The distance to the site's neighbours and substitution energy shown here were obtained from r2SCAN calculations in the unnamed plane-wave code for 13 nickel-doped crystals.

```
crystal  crystal structure                      defect  mean distance to neighbours (Å)  substitution energy (eV)
GeO2                P3_121  Ni-doped, cell of 27 atoms                           1.7879                      4.94
NbN                WC type  Ni-doped, cell of 36 atoms                           2.3207                      3.73
Ca5Si3              I4/mcm  Ni-doped, cell of 32 atoms                           3.2239                      2.29
CoSi                 P2_13  Ni-doped, cell of 32 atoms                           2.5219                      1.51
CoSi2             fluorite  Ni-doped, cell of 48 atoms                           2.3013                      1.33
PdSe2                 Pa-3  Ni-doped, cell of 24 atoms                           2.4930                      0.18
AuSn             NiAs type  Ni-doped, cell of 32 atoms                           2.7031                     −0.01
Cr3Rh                Pm-3n  Ni-doped, cell of 32 atoms                           2.4866                     −0.01
NbAlCo2            Heusler  Ni-doped, cell of 32 atoms                           2.5887                     −0.05
CuPt7                Fm-3m  Ni-doped, cell of 32 atoms                           2.7541                     −0.06
Cu3Ge             P6_3/mmc  Ni-doped, cell of 24 atoms                           2.5753                     −0.28
V3Cu2               I4/mmm  Ni-doped, cell of 25 atoms                           2.6816                     −0.42
WN                 WC type  Ni-doped, cell of 36 atoms                           2.2757                     −1.41
```

- The distance to the site's neighbours ranged from 1.7879 Å for Ni-doped GeO2 to 3.2239 Å for Ni-doped Ca5Si3.
- No clear relation between distance to the site's neighbours and substitution energy could be seen in this table.
- Although the distance to the site's neighbours of Ni-doped NbN (2.3207 Å) was very close to that of Ni-doped WN (2.2757 Å), the substitution energy was clearly different: 3.73 eV for Ni-doped NbN and −1.41 eV for Ni-doped WN.

The defects had no charge, and the energies assumed that atoms were exchanged with the pure elements.